For each of 9 point defects in crystals that contain silicon, the table gives the density of states near the Fermi level and defect formation energy, computed with PBEsol using the GPAW code.

```
crystal      crystal structure                                               defect  DOS within 0.4 eV of the Fermi level (states/eV per atom)  defect formation energy (eV)
MoSiC2                  P6_3mc  C vacancy (next to 1 Mo and 3 Si), cell of 31 atoms                                                      0.482                          1.37
Si4Ge3Sn2C3               P3m1           Sn vacancy (4-fold site), cell of 35 atoms                                                      0.241                          4.40
NaAlSi                  P4/nmm                     O interstitial, cell of 25 atoms                                                      0.167                         -3.28
Si4GeC3                  P-43m                   C-on-Ge antisite, cell of 32 atoms                                                      0.077                         -3.00
ZrCuSiAs                P4/nmm                         Cu vacancy, cell of 31 atoms                                                      0.196                          0.13
Si2GeC                      Pm            C vacancy (site 2 of 3), cell of 23 atoms                                                      0.199                          0.01
SiGe2Sn                   P3m1                         Sn vacancy, cell of 35 atoms                                                      0.205                          2.46
ZrCuSiP                 P4/nmm                         Si vacancy, cell of 31 atoms                                                      0.224                          2.11
TiSiGe                    Fdd2                         Ti vacancy, cell of 35 atoms                                                      0.429                          3.71
```

On the whole, crystals with a higher defect formation energy also have a higher density of states near the Fermi level, though the rule is not strict. One pair that breaks the pattern is the Sn vacancy in Si4Ge3Sn2C3 and the C vacancy in MoSiC2. Although the Sn vacancy in Si4Ge3Sn2C3 has a higher defect formation energy (4.40 eV, compared with 1.37 eV for the C vacancy in MoSiC2), its density of states near the Fermi level is lower (0.241 states/eV per atom, compared with 0.482 states/eV per atom). For defect formation energy, the Sn vacancy in Si4Ge3Sn2C3 sits at the upper end of the table with 4.40 eV and the O interstitial in NaAlSi at the lower end with -3.28 eV.